### Minimum direct gaps in a set of crystals that contain sulfur

The table below lists the minimum direct gaps of 9 crystals that contain sulfur, as calculated with PBE in Elk 10.4.9. Before the calculations, the structures were relaxed with rev-vdW-DF2. Mean atomic masses are fixed by the chemical formula and therefore require no calculation.

| crystal | structure | mean atomic mass (u) | minimum direct gap (eV) |
|---|---|---|---|
| Pb4Se3S | Pmm2 | 137.2 | 0.296 |
| GeBi3SbS7 | P3m1 | 87.1 | 0.538 |
| PtS2 | CdI2 type | 86.4 | 0.694 |
| Sn4Se3S | Pm | 93.0 | 0.817 |
| Ge4Se3S | Pm | 69.9 | 0.991 |
| PtSO | P3m1 | 81.0 | 1.213 |
| WMoS4 | P-6m2 | 68.0 | 1.505 |
| WS2 | P6_3/mmc | 82.7 | 1.792 |
| ZrSO | P3m1 | 46.4 | 2.135 |

A higher mean atomic mass is usually accompanied by a smaller minimum direct gap in this table. Not every crystal fits. WS2 has a higher mean atomic mass than Ge4Se3S (82.7 u against 69.9 u), but a larger minimum direct gap (1.792 eV against 0.991 eV). A mean minimum direct gap of 0.701 eV is found for the 3 entries that contain selenium, against 1.313 eV for the rest of the table.